Point defects in crystals that contain antimony compared by change in volume per atom, maximum gap near the Fermi level and distance to the site's neighbours

Below are 6 point defects in crystals that contain antimony. For each, the table gives change in volume per atom, maximum gap near the Fermi level and distance to the site's neighbours, calculated with PBE in Quantum ESPRESSO 7.5.

| crystal | crystal structure | defect | change in volume (%) | max. gap near the Fermi level (eV) | mean distance to neighbours (Å) |
|---|---|---|---|---|---|
| Cs2BiSbO4 | C2 | 12.5% N | 1.763 | 1.68 | 2.02 |
| B2SbAs | P-4m2 | 25% Ge | 0.132 | 0.73 | 2.13 |
| Al5SbAs4 | R3m | P-doped, cell of 30 atoms | −0.832 | 0.67 | 2.43 |
| AlInSbP | R3m | S-doped, cell of 28 atoms | −1.134 | 0.40 | 2.59 |
| InAlSb2 | R3m | Sn-doped, cell of 28 atoms | −0.043 | 0.21 | 2.73 |
| Rb2Mg2BiSb | P4mm | Ag-doped, cell of 24 atoms | −0.819 | 0.51 | 3.02 |

- Crystals with a larger maximum gap near the Fermi level mostly have a smaller distance to the site's neighbours. The trend is not strict.
- Take Ag-doped Rb2Mg2BiSb and S-doped AlInSbP. Ag-doped Rb2Mg2BiSb has the larger maximum gap near the Fermi level, 0.51 eV against 0.40 eV. But its distance to the site's neighbours is larger, 3.02 Å against 2.59 Å.
- The 3 crystals that contain aluminium have a mean maximum gap near the Fermi level of 0.43 eV. The others average 0.97 eV.